**Computed band gap and ionisation energy of films with (11-20) faces**

We report band gap and ionisation energy of 10 films with (11-20) faces, all computed with BLYP using VASP. Structures were relaxed beforehand with PBE.

| crystal | crystal structure | film | band gap (eV) | ionisation energy (eV) |
|---|---|---|---|---|
| Pb5SeS4(11-20) | R-3m | 4.3 Å | 1.7 | 4.6 |
| CdPbTe2(11-20) | R-3m | 9.0 Å | 0.7 | 4.6 |
| SiGe5(11-20) | P3m1 | 8.1 Å, H-capped | 1.0 | 4.4 |
| SnPbTe2(11-20) | R-3m | 9.2 Å | 0.8 | 4.4 |
| GaCuAsBr(11-20) | R3m | 8.1 Å | 1.3 | 5.0 |
| MgSnAs2(11-20) | R3m | 4.3 Å | 1.2 | 5.1 |
| CaCd2As2(11-20) | P-3m1 | 8.9 Å | 0.4 | 4.0 |
| CdTe(11-20) | wurtzite | 11.7 Å | 1.4 | 5.1 |
| InAuTe2(11-20) | R3m | 9.3 Å | 0.7 | 4.8 |
| MgZnO2(11-20) | P3m1 | 6.6 Å | 2.3 | 5.7 |

Among these crystals, MgZnO2(11-20) shows the largest band gap and CaCd2As2(11-20) the smallest, with 2.3 eV and 0.4 eV. Where the ionisation energy is higher, the band gap is usually larger too. Counter to this, the band gap of MgSnAs2(11-20) (1.2 eV) is smaller than that of Pb5SeS4(11-20) (1.7 eV), although MgSnAs2(11-20) has the higher ionisation energy (5.1 eV against 4.6 eV). Likewise, the higher ionisation energy of InAuTe2(11-20) relative to SiGe5(11-20) (4.8 eV vs. 4.4 eV) coincides with a smaller band gap (0.7 eV vs. 1.0 eV).